# Density of states near the Fermi level and Fermi velocity across elemental crystals

The density of states near the Fermi level and Fermi velocity below were calculated for 6 elemental crystals with rSCAN, using GPAW. Structures come from an earlier relaxation with r2SCAN.

| crystal | structure | DOS within 0.2 eV of the Fermi level (states/eV per atom) | mean Fermi velocity (×10⁵ m/s) |
|---|---|---|---|
| Au | fcc | 0.270 | 14.30 |
| Al | fcc | 0.367 | 14.87 |
| Te | Pm-3m | 0.563 | 15.65 |
| Re | hcp | 0.809 | 5.69 |
| Rh | fcc | 1.261 | 6.32 |
| Pt | fcc | 1.785 | 4.21 |

The Fermi velocity ranges from 4.21 ×10⁵ m/s for Pt to 15.65 ×10⁵ m/s for Te. In most cases, a crystal with a higher density of states near the Fermi level has a lower Fermi velocity. Te and Au are an exception. With 0.563 states/eV per atom against 0.270 states/eV per atom, Te has the higher density of states near the Fermi level, yet its Fermi velocity of 15.65 ×10⁵ m/s is higher than the 14.30 ×10⁵ m/s of Au.